### Computed substitution energy and change in volume per atom for phosphorus-doped crystals

The table lists the substitution energy and change in volume per atom of 13 phosphorus-doped crystals, calculated with PBE in CP2K.

```
crystal,crystal structure,defect,substitution energy (eV),change in volume (%)
Sn3Te2Se,P-3m1,"P-doped, −0.75% biaxial strain in the (0001) plane, cell of 24 atoms",0.95,-0.72
SnPb3Te3Se,P4/mmm,"P-doped, cell of 32 atoms",1.67,-1.14
Si3Ge5Sn3C,P3m1,"P-doped, cell of 36 atoms",0.55,-0.32
NiAsSe,P2_13,"P-doped, cell of 24 atoms",0.12,-1.62
Si7Ge,R3,"P-doped, −1.5% biaxial strain in the (0001) plane, cell of 32 atoms",-0.13,-0.10
HgSe,P3_221,"P-doped, cell of 24 atoms",1.41,-4.90
PbS,I4/mmm,"P-doped, −0.5% biaxial strain in the (001) plane, cell of 32 atoms",1.82,-0.29
Si3Ge,Pm,"P-doped, cell of 24 atoms",0.29,-1.54
ZrGeTe,P4/nmm,"P-doped, cell of 24 atoms",0.27,-2.01
Ge15Sn,Cm,"P-doped, cell of 32 atoms",0.40,-0.38
Si,R-3m,"P-doped, −2.4% biaxial strain in the (111) plane, cell of 32 atoms",0.03,-0.03
HfTa2C3,I4/mmm,"P-doped, cell of 30 atoms",1.97,3.07
SiGe,zinc blende,"P-doped, cell of 32 atoms",0.44,-1.16
```

The substitution energy and the change in volume per atom showed no evident connection across these crystals. For the 4 entries that contain selenium, the mean change in volume per atom came to −2.10 %. For the others it came to −0.31 %.